This table collects the minimum direct gaps of 19 crystals of three elements. The values come from PBE0@PBE calculations carried out in GPAW. The crystal structures were relaxed beforehand with PBEsol. The mean atomic mass follows directly from each formula and is not a calculated quantity.

```json
[
  {"crystal": "NaPF6", "structure": "R-3", "mean atomic mass (u)": 21.0, "minimum direct gap (eV)": 10.70},
  {"crystal": "Ca2MgF6", "structure": "Immm", "mean atomic mass (u)": 24.3, "minimum direct gap (eV)": 9.90},
  {"crystal": "Li4SiO4", "structure": "Cmcm", "mean atomic mass (u)": 13.3, "minimum direct gap (eV)": 8.01},
  {"crystal": "Li7NbO6", "structure": "R3", "mean atomic mass (u)": 17.0, "minimum direct gap (eV)": 6.83},
  {"crystal": "YNbO4", "structure": "P2/c", "mean atomic mass (u)": 41.0, "minimum direct gap (eV)": 6.49},
  {"crystal": "Mg2ZnO3", "structure": "C2/m", "mean atomic mass (u)": 27.0, "minimum direct gap (eV)": 5.71},
  {"crystal": "HfGeO4", "structure": "P-42_1m", "mean atomic mass (u)": 52.5, "minimum direct gap (eV)": 5.11},
  {"crystal": "KNbO3", "structure": "P4mm", "mean atomic mass (u)": 36.0, "minimum direct gap (eV)": 4.96},
  {"crystal": "WSnO5", "structure": "I4mm", "mean atomic mass (u)": 54.6, "minimum direct gap (eV)": 4.91},
  {"crystal": "Al4Bi2O9", "structure": "Pbam", "mean atomic mass (u)": 44.7, "minimum direct gap (eV)": 4.72},
  {"crystal": "Mg3CdO4", "structure": "Cm", "mean atomic mass (u)": 31.2, "minimum direct gap (eV)": 4.21},
  {"crystal": "CsBSe3", "structure": "P2_1/c", "mean atomic mass (u)": 76.1, "minimum direct gap (eV)": 3.43},
  {"crystal": "NaAgO", "structure": "I4/mmm", "mean atomic mass (u)": 49.0, "minimum direct gap (eV)": 3.31},
  {"crystal": "LiGaTe2", "structure": "I-42d", "mean atomic mass (u)": 83.0, "minimum direct gap (eV)": 3.22},
  {"crystal": "LiMgAs", "structure": "half-Heusler", "mean atomic mass (u)": 35.4, "minimum direct gap (eV)": 3.13},
  {"crystal": "MgCdTe2", "structure": "I-42d", "mean atomic mass (u)": 98.0, "minimum direct gap (eV)": 3.01},
  {"crystal": "Ga3AsP2", "structure": "Cm", "mean atomic mass (u)": 57.7, "minimum direct gap (eV)": 2.77},
  {"crystal": "YIn2N3", "structure": "Immm", "mean atomic mass (u)": 60.1, "minimum direct gap (eV)": 2.25},
  {"crystal": "GaIn2N3", "structure": "Cm", "mean atomic mass (u)": 56.9, "minimum direct gap (eV)": 1.75}
]
```

Crystals with a higher mean atomic mass tend to have a smaller minimum direct gap. Compare WSnO5 and LiMgAs. The mean atomic mass is higher for WSnO5 (54.6 u) than for LiMgAs (35.4 u), while the minimum direct gap is larger for WSnO5 (4.91 eV) than for LiMgAs (3.13 eV). HfGeO4 and Mg3CdO4 form a further exception. Although HfGeO4 has a higher mean atomic mass (52.5 u, compared with 31.2 u for Mg3CdO4), its minimum direct gap is larger: 5.11 eV, compared with 4.21 eV. Dividing the table by whether the crystals contain gallium gives 3 crystals with a mean minimum direct gap of 2.58 eV and a remainder with a mean of 5.42 eV. At the two ends of the range in minimum direct gap stand NaPF6, with 10.70 eV, and GaIn2N3, with 1.75 eV.